## Comparing effective hole mass, formation energy and minimum direct gap across crystals that contain barium

For 13 crystals that contain barium, we compute the effective hole mass, formation energy and minimum direct gap with PBEsol, using GPAW, and collect the results in the table below.

| crystal | structure | hole mass (mₑ) | formation energy (eV/atom) | minimum direct gap (eV) |
|---|---|---|---|---|
| Ba2GeSnF12 | C2/m | 3.21 | -3.1013 | 5.27 |
| BaGeO3 | P6_3/mmc | 2.32 | -2.2695 | 3.58 |
| BaSrHfPbO6 | F-43m | 1.20 | -2.5637 | 2.55 |
| BaSrHfTiO6 | Pmmm | 1.21 | -3.2843 | 2.48 |
| BaHfAl2O6 | P4/mmm | 2.14 | -2.9163 | 2.47 |
| BaZrTiSnO6 | F-43m | 0.81 | -2.8081 | 2.46 |
| Ba3Pb3P4S16 | C2/m | 0.88 | -0.8343 | 1.70 |
| BaGa2As2 | P2_1/c | 0.42 | -0.6518 | 1.26 |
| Ba2VBiO6 | I4/m | 0.30 | -2.3313 | 0.84 |
| BaMoSe4 | I4_1/a | 0.79 | -0.7567 | 0.51 |
| BaFe2SnO6 | R3 | 1.78 | -1.6783 | 0.47 |
| Ba3Si2 | P4_32_12 | 0.98 | -0.4119 | 0.41 |
| BaLiBi | P-6m2 | 0.08 | -0.8188 | 0.33 |

As a rule, the table shows a smaller minimum direct gap for crystals whose formation energy is higher. Compared with BaHfAl2O6, BaGeO3 goes against the trend. It has a higher formation energy, -2.2695 eV/atom instead of -2.9163 eV/atom, and still its minimum direct gap of 3.58 eV is larger than the 2.47 eV of BaHfAl2O6.